This table contains 14 crystals that contain niobium and their bulk modulus and elastic constant C33, each calculated with PBEsol in the unnamed plane-wave code.

```
crystal,structure,bulk modulus (GPa),C33 (GPa)
Nb2N3,P-3m1,318.22,747.85
ZrTi2NbN4,R3m,296.51,478.30
TiNbB4,P6/mmm,284.00,477.46
Ta2NbW5,I4/mmm,276.87,453.77
ZrNbB4,P6/mmm,275.36,472.12
TaNb2WC2,P3m1,265.38,491.20
Nb2CoRu,P4/mmm,226.64,277.03
NbAlCoRh,P4mm,219.28,328.28
TaNbMoP3,P-6,215.87,436.69
TaNbSi2C4,P3m1,210.04,397.88
Nb2AlN,R-3m,179.85,325.98
MgNbPt2,P4/mmm,176.52,245.91
TiNbGe,P-62m,172.89,243.87
Ba2NbFeO6,P4/mmm,138.81,157.54
```

As a rule, though with exceptions, the crystals with a higher bulk modulus also have a higher elastic constant C33. The tendency does not hold for Nb2CoRu and TaNbSi2C4. Although Nb2CoRu has the higher bulk modulus, 226.64 GPa compared with 210.04 GPa, its elastic constant C33 of 277.03 GPa is lower than the 397.88 GPa of TaNbSi2C4. At 318.22 GPa, the bulk modulus of Nb2N3 is the highest in the set. That of Ba2NbFeO6, 138.81 GPa, is the lowest.